### Table of volume per atom and density for crystals of space group P-3m1 that contain carbon

The table holds calculated volume per atom and density. It covers 9 crystals of space group P-3m1 that contain carbon. The calculations used PBE in the unnamed plane-wave code. The mean atomic mass is not a calculated result. It follows from the formula.

| crystal | volume per atom (Å³) | mean atomic mass (u) | density (g/cm³) |
|---|---|---|---|
| W5C | 14.6 | 155 | 17.61 |
| Pt2C3 | 10.9 | 85 | 13.01 |
| Rh2C3 | 10.1 | 48 | 7.99 |
| Ru2C3 | 9.7 | 48 | 8.14 |
| Co3C2 | 8.6 | 40 | 7.76 |
| V2AlC | 12.2 | 35 | 4.79 |
| SnC4 | 19.1 | 33 | 2.90 |
| CrC5 | 9.9 | 19 | 3.14 |
| BeC2 | 6.5 | 11 | 2.80 |

W5C has the highest density in the table, 17.61 g/cm³. BeC2 has the lowest density, 2.80 g/cm³. In most cases a higher density goes with a higher mean atomic mass. This is a tendency, not a law.

Not every pair fits. For CrC5 the density is 3.14 g/cm³ and the mean atomic mass is 19 u. For SnC4 they are 2.90 g/cm³ and 33 u. The mean atomic mass of CrC5 is lower, although its density is higher. SnC4 is less dense than CrC5 because its atoms take up more room. The volumes per atom are 19.1 Å³ and 9.9 Å³. This more than offsets the heavier atoms of SnC4.